### Crystals of four elements: volume per atom and formation energy

Listed here are 14 crystals of four elements together with their volume per atom and formation energy. The values were computed with PET-OMat-S in UPET.

```
crystal,structure,volume per atom (Å³),formation energy (eV/atom)
AlBSbAs,Cm,21.309,0.18
YScAl2N4,Pmmm,11.191,-1.24
Cu6SbAsSe8,Amm2,22.691,-0.12
Al4AgAu2Pt,P2_1,17.148,-0.46
Si3Ge2Sn3C4,Cm,16.804,0.52
Fe2Ni2PdPt3,Pmmm,13.129,-0.18
TiSnSe2S2,Cm,24.110,-0.73
GaInBP3,P3m1,19.365,-0.03
Fe2Ni4PdPt,Amm2,12.380,-0.11
Sc2AlGa2N5,R3m,10.221,-1.00
TiTaAlMo,F-43m,16.499,-0.22
Ca6AsPN2,P4/mmm,21.375,-1.08
Ta4Co6CuRu,Cm,13.174,-0.16
Rb2LiSbI6,Fm-3m,43.566,-1.08
```

Among these crystals the volume per atom is largest for Rb2LiSbI6 (43.566 Å³) and smallest for Sc2AlGa2N5 (10.221 Å³). In this table the formation energy and the volume per atom show no clear relation. For the 3 entries that contain antimony, the mean volume per atom comes to 29.189 Å³. The rest of the table averages 15.945 Å³.